## Table of mean nearest-neighbour distance, elastic constant C11 and density: crystals that contain carbon

r2SCAN calculations in the unnamed code gave the mean nearest-neighbour distance, elastic constant C11 and density listed here for 9 crystals that contain carbon.

| crystal | mean nearest-neighbour distance (Å) | C11 (GPa) | density (g/cm³) |
|---|---|---|---|
| Ti2C (Fd-3m) | 2.1019 | 205.0 | 4.468 |
| NbAlC2 (P3m1) | 2.0535 | 309.6 | 4.777 |
| TiSiC2 (P3m1) | 1.9343 | 353.6 | 3.550 |
| HfTa2C3 (P-3m1) | 2.2488 | 598.8 | 13.854 |
| TiNb2SiC4 (P3m1) | 1.9972 | 297.4 | 4.973 |
| Ti2CO (R-3m) | 2.1225 | 438.8 | 5.143 |
| W2SiC (P4/mmm) | 2.3451 | 368.5 | 13.001 |
| ZrAl2W3C2 (P3m1) | 2.3012 | 333.7 | 10.672 |
| Nb4CN3 (P4/mmm) | 2.2022 | 530.3 | 8.133 |

Crystals with a higher density mostly have a higher elastic constant C11 as well. TiNb2SiC4 goes against this: its density is higher than that of TiSiC2 (4.973 g/cm³ against 3.550 g/cm³), yet its elastic constant C11 is lower (297.4 GPa against 353.6 GPa).

The highest elastic constant C11 belongs to HfTa2C3 (598.8 GPa), the lowest to Ti2C (205.0 GPa). The 4 crystals that contain titanium average 323.7 GPa in elastic constant C11, the others 428.2 GPa.